# Band gap, ionisation energy and electron affinity of films that contain zinc

For 18 films that contain zinc, the table gives band gap, ionisation energy and electron affinity. The values come from LDA calculations run in CP2K 2026.2. Before these calculations, all structures had been relaxed with PBEsol.

| crystal | crystal structure | film | band gap (eV) | ionisation energy (eV) | electron affinity (eV) |
|---|---|---|---|---|---|
| Zn3CdO4(11-20) | P3m1 | 8.2 Å | 0.932 | 6.2 | 5.308 |
| ZnCdO2(11-20) | P3m1 | 5.1 Å | 1.112 | 6.2 | 5.085 |
| Zn2GaPN4(100) | I-4 | 4.5 Å | 0.719 | 5.8 | 5.083 |
| MgZn3O4(11-20) | R3m | 6.5 Å | 1.655 | 6.1 | 4.473 |
| Zn5Se2S3(100) | C2 | 8.6 Å | 1.403 | 5.7 | 4.278 |
| Zn3Cd2SeS4(11-20) | R3m | 7.9 Å | 1.812 | 6.0 | 4.209 |
| Zn2Hg3Te4Se(11-20) | R3m | 8.8 Å | 1.087 | 5.2 | 4.143 |
| MgZnO2(11-20) | P3m1 | 9.8 Å | 1.965 | 6.0 | 4.055 |
| MgZnSe2(11-20) | R3m | 12.2 Å | 1.948 | 6.0 | 4.038 |
| Zn2HgTe3(11-20) | P3m1 | 8.8 Å | 1.373 | 5.2 | 3.853 |
| Zn5Te3S2(11-20) | R3m | 6.1 Å | 1.718 | 5.6 | 3.853 |
| Zn3CdHgSe5(100) | Imm2 | 4.1 Å | 1.768 | 5.5 | 3.773 |
| Zn2SeS(11-20) | R3m | 7.8 Å | 2.118 | 5.9 | 3.772 |
| Zn4SeS3(010) | Cm | 9.6 Å | 2.336 | 6.0 | 3.714 |
| ZnS(110) | zinc blende | 7.6 Å | 2.404 | 6.1 | 3.677 |
| Zn3Cd2Se2S3(11-20) | R3m | 4.0 Å | 2.468 | 6.1 | 3.646 |
| Zn4CdSe5(11-20) | R3m | 4.0 Å | 2.285 | 5.9 | 3.576 |
| Mg2ZnO3(001) | I4/mmm | 6.3 Å | 2.008 | 4.7 | 2.688 |

On the whole, band gap runs against electron affinity: where the electron affinity is larger, the band gap tends to be smaller. Zn3Cd2SeS4(11-20) and Zn2HgTe3(11-20) go against this: Zn3Cd2SeS4(11-20) has the larger electron affinity of the two (4.209 eV against 3.853 eV), yet its band gap is larger, 1.812 eV against 1.373 eV.

The tendency also fails for MgZn3O4(11-20) and Zn2Hg3Te4Se(11-20). Although MgZn3O4(11-20) has the larger electron affinity of the two (4.473 eV versus 4.143 eV), its band gap is larger: 1.655 eV against 1.087 eV. The electron affinity is largest for Zn3CdO4(11-20) and smallest for Mg2ZnO3(001), at 5.308 eV and 2.688 eV respectively.